**Calculated minimum direct gap and effective electron mass for crystals that contain aluminium**

In this section we look at 8 crystals that contain aluminium, whose minimum direct gap and effective electron mass were calculated with r2SCAN+rVV10 in VASP 6.6.1 and are given in the table below. All crystal structures had first been relaxed with r2SCAN+D3(BJ), and the calculations were then carried out on those structures. The mean atomic mass in the table is not a result of the calculations but follows directly from the formula. These calculations do not show whether each crystal here can be made, and a few of them exist only on paper.

\begin{tabular}{lrrr}
\hline
crystal & mean atomic mass (u) & minimum direct gap (eV) & electron mass (mₑ) \\
\hline
Al4B4PN7 (Pmm2) & 17.5 & 1.94 & 0.58 \\
Al3Ga5Se8 (P3m1) & 66.3 & 1.76 & 0.56 \\
AlB4As2N3 (Cm) & 26.2 & 1.73 & 0.54 \\
AlB3PN3 (P3m1) & 16.6 & 0.96 & 0.39 \\
Al2GaTe3 (C2/m) & 84.4 & 1.75 & 0.36 \\
AlB7P8 (Fmm2) & 21.9 & 0.93 & 0.30 \\
AlB7As8 (Fmm2) & 43.9 & 0.84 & 0.30 \\
Al3PN2 (Amm2) & 23.3 & 1.04 & 0.25 \\
\hline
\end{tabular}

We can see a general tendency here: where the effective electron mass is larger, the minimum direct gap is mostly larger as well. Looking closely, AlB7P8 and Al3PN2 do not fit the pattern. The effective electron mass is 0.30 mₑ for AlB7P8 and 0.25 mₑ for Al3PN2, while the minimum direct gap is 0.93 eV for AlB7P8 and 1.04 eV for Al3PN2, so the minimum direct gap of AlB7P8 is smaller. In the table, Al4B4PN7 has the largest minimum direct gap and AlB7As8 the smallest, with values of 1.94 eV and 0.84 eV respectively.